The table gives formation energy, lattice parameter b and mean nearest-neighbour distance of 7 crystals of space group Pm that contain selenium. These are calculated values, obtained with rev-vdW-DF2 in VASP.

```
crystal,formation energy (eV/atom),b (Å),mean nearest-neighbour distance (Å)
W2Te3Se,-0.1654,3.437,2.6936
BiSb3Se5S,-0.3078,4.061,2.8119
SnPb3TeSe3,-0.4807,4.402,3.0274
Ti2Te3Se3,-0.6845,3.608,2.6469
ZrSnSe2S2,-0.9175,3.718,2.5977
Zr4Te5SeS2,-1.0240,3.795,2.7215
Zr2TeSeS2,-1.4063,3.731,2.6365
```

The trend is positive. Crystals whose mean nearest-neighbour distance is larger usually show a larger lattice parameter b. The trend fails for W2Te3Se and ZrSnSe2S2. Of the two, W2Te3Se has the larger mean nearest-neighbour distance, at 2.6936 Å against 2.5977 Å. Yet its lattice parameter b of 3.437 Å is smaller than the 3.718 Å of ZrSnSe2S2. The mean nearest-neighbour distance of SnPb3TeSe3 is the largest in the set (3.0274 Å). The mean nearest-neighbour distance of ZrSnSe2S2 is the smallest (2.5977 Å).